Listed here are the distance to the site's neighbours and change in volume per atom of 13 point defects in crystals that contain tin. Each value was computed with PBEsol in Quantum ESPRESSO 7.5.

```
crystal    crystal structure                                        defect  mean distance to neighbours (Å)  change in volume (%)
Ba2TiSnO6              Fm-3m                    Ga-doped, cell of 40 atoms                           2.0078                   0.4
Si3Sn                  P-4m2                                        25% Bi                           2.6720                   1.2
HfSnO4                  Cmmm  25% F, +3% biaxial strain in the (001) plane                           2.2409                   6.8
SnP                rock salt                    Si-doped, cell of 32 atoms                           2.7543                   0.0
TiSnSe                  P3m1                                        25% In                           3.1906                  -0.3
Si3Ge3Sn2                 Cm                                        25% Ga                           2.4334                  -3.0
Ge3Sn2                    Cm                                        25% In                           2.7767                  -0.9
CdSnSbP                  R3m                     S-doped, cell of 28 atoms                           2.6202                   0.6
Si3SnO8                 Pmmm                    Al-doped, cell of 36 atoms                           1.8901                   1.2
AuSn               NiAs type                                        25% Al                           2.7665                  -5.1
SiSnC2                  P3m1                     P-doped, cell of 32 atoms                           1.9159                  -0.5
GeSn                wurtzite                                        25% Sb                           2.8642                   7.3
Ti2Sn               P6_3/mmc                                      16.7% In                           2.9108                   0.1
```

The distance to the site's neighbours does not follow the change in volume per atom in any clear way. At 3.1906 Å, the distance to the site's neighbours of TiSnSe with 25% In is the largest here. The distance to the site's neighbours of Al-doped Si3SnO8, 1.8901 Å, is the smallest. Averaged over the 3 crystals that contain oxygen, the distance to the site's neighbours is 2.0463 Å. For the others it is 2.6905 Å.